### Density of states near the Fermi level, degree of spin polarisation near the Fermi level and net spin moment per atom of crystals that contain nickel

Calculated density of states near the Fermi level, degree of spin polarisation near the Fermi level and net spin moment per atom of 9 crystals that contain nickel (PBEsol, SIESTA). Before these calculations, each structure was relaxed with PBE. The formula alone gives the mean atomic mass. It is not a calculated result.

```
crystal	structure	DOS within 0.2 eV of the Fermi level (states/eV per atom)	degree of spin polarisation (%)	net moment per atom (μB)	mean atomic mass (u)
CoNi3B2	Fmm2	0.73	15.75	0.1	43
GaNi2Ru	Heusler	1.49	44.68	0.3	72
FeNiP	P-62m	0.66	61.28	0.4	49
FeNi4Ru3	R-3m	1.45	16.08	0.6	74
CoNiCu	P3m1	1.11	68.55	0.7	60
MnNiP	P-62m	0.66	53.98	0.8	48
Co3Ni2Pt2	I4/mmm	1.30	70.20	1.0	98
FeCoNi	P3m1	1.21	72.43	1.6	58
Fe3Ni2	C2/m	1.04	65.65	1.8	57
```

- Net spin moment per atom and degree of spin polarisation near the Fermi level tend to rise together.
- The trend does not hold for Fe3Ni2 and Co3Ni2Pt2. Fe3Ni2 has the larger net spin moment per atom, 1.8 μB against 1.0 μB, but its degree of spin polarisation near the Fermi level is lower, 65.65 % against 70.20 %.
- Of all entries, FeCoNi has the highest degree of spin polarisation near the Fermi level and CoNi3B2 the lowest degree of spin polarisation near the Fermi level, at 72.43 % and 15.75 %.